For 17 crystals of three elements, the minimum direct gaps were calculated with rVV10 in Quantum ESPRESSO 7.5 and are given in the table. The geometries used here come from an earlier relaxation with PBE+D3(BJ). Unlike the other columns, the mean atomic mass is not calculated but taken from the formula.

| crystal | structure | mean atomic mass (u) | minimum direct gap (eV) |
|---|---|---|---|
| YScCl6 | R3 | 43.32 | 4.01 |
| LuScCl6 | R3 | 54.08 | 3.98 |
| HfTiS4 | P3m1 | 59.10 | 0.47 |
| ZnIn2S4 | R3m | 60.47 | 0.23 |
| Mo2SeS3 | P2_1/m | 61.18 | 1.27 |
| Ga3Se3N | P-62m | 65.73 | 1.24 |
| WMoS4 | Pmma | 68.01 | 1.42 |
| MoSeS | P3m1 | 68.99 | 1.19 |
| MoSeS | P-3m1 | 68.99 | 1.59 |
| Mo2Se3S | C2/m | 76.81 | 1.22 |
| W4SeS7 | Pm | 86.56 | 1.35 |
| HfSeS | P2/m | 96.51 | 0.69 |
| WSeS | P-6m2 | 98.29 | 0.99 |
| WMoSe4 | C2/m | 99.28 | 1.18 |
| MoTeSe | R3m | 100.84 | 1.39 |
| W2Se3S | P3m1 | 106.11 | 1.32 |
| W3MoSe8 | P-6m2 | 106.60 | 1.29 |

Of all entries, YScCl6 has the largest minimum direct gap (4.01 eV) and ZnIn2S4 the smallest minimum direct gap (0.23 eV). Within this table, the mean atomic mass cannot be read from the minimum direct gap. Mo2SeS3 and W3MoSe8 have nearly the same minimum direct gap (1.27 eV and 1.29 eV) but clearly different mean atomic masses (61.18 u and 106.60 u). The mean minimum direct gap is 1.07 eV for the 11 crystals that contain sulfur and 2.18 eV for the others.